# Results for crystals of two elements: band gaps

The table below lists the band gaps of 8 crystals of two elements, calculated with PBE in GPAW. We did not relax the structures again. They had been relaxed earlier with r2SCAN. We did not compute the mean atomic mass. It was obtained from the chemical formula.

| crystal | structure | mean atomic mass (u) | band gap (eV) |
|---|---|---|---|
| RuSb2 | Pnnm | 114.9 | 0.0 |
| In3Ru | P4_2/mnm | 111.4 | 0.3 |
| TaN | I4_1md | 97.5 | 0.6 |
| Si5Pb3 | Pmm2 | 95.3 | 0.0 |
| InS | I4/mcm | 73.4 | 0.2 |
| Ga2O3 | Pna2_1 | 37.5 | 2.5 |
| GeO2 | rutile | 34.9 | 1.6 |
| Al2O3 | Pna2_1 | 20.4 | 5.2 |

- Averaged over the 3 crystals that contain oxygen, the band gap was 3.1 eV. For the remaining crystals the mean was 0.2 eV.
- In most cases, the crystals with the higher mean atomic mass showed the smaller band gap.
- Comparing In3Ru with Si5Pb3 gave an exception. In3Ru had a higher mean atomic mass, 111.4 u against 95.3 u, and still a band gap that was larger, 0.3 eV against 0.0 eV.
- TaN and InS also went against the trend: TaN had the higher mean atomic mass (97.5 u against 73.4 u), yet its band gap was larger than that of InS (0.6 eV against 0.2 eV).